The numbers below are calculated, not measured: density of states near the Fermi level, Debye temperature and mean nearest-neighbour distance for 8 crystals of the Cu3Au type, obtained with LDA in VASP.

```
crystal  DOS within 0.2 eV of the Fermi level (states/eV per atom)  elastic Debye temperature (K)  mean nearest-neighbour distance (Å)
YPb3                                                         0.526                            128                                3.365
Ag3Sn                                                        0.285                            214                                2.918
YIn3                                                         0.438                            239                                3.192
LaGe3                                                        0.585                            311                                3.079
Fe3Ag                                                        1.152                            422                                2.569
Al3Rh                                                        0.303                            434                                2.700
NbZn3                                                        0.332                            435                                2.717
Ni3Si                                                        0.524                            589                                2.428
```

In this set, Ni3Si has the highest Debye temperature, 589 K, and YPb3 the lowest, 128 K. On the whole, Debye temperature and mean nearest-neighbour distance move in opposite directions here. Where the Debye temperature is higher, the mean nearest-neighbour distance is usually smaller. For NbZn3 and Fe3Ag, the Debye temperature is 435 K and 422 K, and the mean nearest-neighbour distance is 2.717 Å and 2.569 Å. Here the crystal with the higher Debye temperature has the larger mean nearest-neighbour distance, against the tendency.